**The mean nearest-neighbour distance, surface energy, ionisation energy and band gap of films that contain selenium from calculations**

In this section we compare 10 films that contain selenium. With PBE in VASP, we calculate their mean nearest-neighbour distance, surface energy, ionisation energy and band gap, which the table lists.

```
crystal,crystal structure,film,mean nearest-neighbour distance (Å),surface energy (J/m²),ionisation energy (eV),band gap (eV)
Y2SeO2(11-20),P-3m1,7.7 Å,2.329,0.967,4.4,2.1
Li2Se(110),antifluorite,8.5 Å,2.534,0.423,5.3,3.2
Zn5Se2S3(11-20),R3m,5.9 Å,2.327,0.362,6.0,2.4
Cd5SeS4(11-20),R3m,6.3 Å,2.524,0.351,5.8,1.7
MgCd2Se3(10-10),P6_3mc,11.3 Å,2.598,0.287,5.8,1.4
Pb3Se2S(001),Immm,13.0 Å,2.868,0.273,4.7,1.0
Cd5Se2S3(11-20),R3m,4.3 Å,2.512,0.241,5.9,2.0
ZnCdSe2(11-20),P3m1,6.3 Å,2.488,0.237,5.9,1.9
Cd2HgSeS2(11-20),P3m1,8.6 Å,2.535,0.233,5.8,1.2
Zn2SeS(11-20),P3m1,3.9 Å,2.304,0.232,6.2,2.9
```

Crystals with a larger band gap tend to have a smaller mean nearest-neighbour distance. Compared with Y2SeO2(11-20), Li2Se(110) goes against the trend. It has a larger band gap, 3.2 eV instead of 2.1 eV, and still its mean nearest-neighbour distance of 2.534 Å is larger than the 2.329 Å of Y2SeO2(11-20). Of all the crystals here, Pb3Se2S(001) shows the largest mean nearest-neighbour distance, at 2.868 Å, while Zn2SeS(11-20) shows the smallest mean nearest-neighbour distance, at 2.304 Å.